**Results for crystals that contain nitrogen: densities of states near the Fermi level**

For 13 crystals that contain nitrogen, the table lists densities of states near the Fermi level. These are calculated values, obtained with rev-vdW-DF2 in VASP. I should mention that the crystal structures were relaxed beforehand with PBE, not with the method used here. The mean atomic mass follows from the formula alone and needs no calculation of this kind.

```
crystal,structure,mean atomic mass (u),DOS within 0.2 eV of the Fermi level (states/eV per atom)
NbN,NiAs type,53,0.205
Nb4N5,I4/m,49,0.219
Zr2Hf2NbN5,R3m,70,0.320
Ti2CN,P4/mmm,30,0.323
ZrTiNb2N4,C2/m,48,0.346
WMoN2,P3m1,77,0.349
Ta2NbVN4,P3m1,70,0.364
NbMoN2,P-3m1,54,0.409
HfTa2NbN4,P3m1,86,0.418
Zr2Pb2I3N3,Pmm2,102,0.429
Ti4Al2CN,P-3m1,34,0.467
TiMoN2,R-3m,43,0.570
Ti2N,R-3m,37,0.841
```

Ti2N has the highest density of states near the Fermi level in the table, at 0.841 states/eV per atom, and NbN the lowest, at 0.205 states/eV per atom. I can't see any clear relation between density of states near the Fermi level and mean atomic mass in this table. The 7 crystals that contain niobium have a mean density of states near the Fermi level of 0.326 states/eV per atom, compared with 0.496 states/eV per atom for the rest.